Computed formation energy and maximum zone-centre phonon frequency without LO shift of crystals that contain lead

Below are the formation energy and maximum zone-centre phonon frequency without LO shift of 13 crystals that contain lead. All values were calculated with MACE-MPA-0 using MACE 0.3.16.

```
crystal            formation energy (eV/atom)  max. phonon at Γ, no LO shift (cm⁻¹)
AgAuPb2 (Heusler)                        0.04                                    67
Nb6InPb (Pm-3)                           0.04                                   119
Ge3Sn4Pb (Pm)                            0.10                                   195
Mg4PbTe4Se (R3m)                        -0.81                                   262
Zn4PbS5 (I-4m2)                         -0.68                                   295
Si5Ge6Pb (Cm)                            0.10                                   319
Li4MgRh2Pb (R3m)                        -0.28                                   369
CaPbO2 (P-6m2)                          -1.97                                   412
CdPbO3 (R-3c)                           -0.91                                   530
PbZrO3 (Amm2)                           -2.59                                   537
HfTiPb3O7 (I4mm)                        -2.31                                   660
ScPb2SbO6 (Fm-3m)                       -2.01                                   747
ZrTiPb2O6 (Imm2)                        -2.52                                   759
```

A mean formation energy of -2.05 eV/atom is found for the 6 crystals that contain oxygen, against -0.21 eV/atom for the others. Where the formation energy is higher, the maximum zone-centre phonon frequency without LO shift tends to be lower. Compared with AgAuPb2, Ge3Sn4Pb has the higher formation energy (0.10 eV/atom against 0.04 eV/atom), yet its maximum zone-centre phonon frequency without LO shift, at 195 cm⁻¹ against 67 cm⁻¹, is higher. Similarly, the formation energy of Si5Ge6Pb (0.10 eV/atom) is higher than that of Nb6InPb (0.04 eV/atom), and yet the maximum zone-centre phonon frequency without LO shift of Si5Ge6Pb, 319 cm⁻¹, is higher than the 119 cm⁻¹ of Nb6InPb. Some of these crystals exist only on paper, and calculations like these cannot show whether all of them can be made.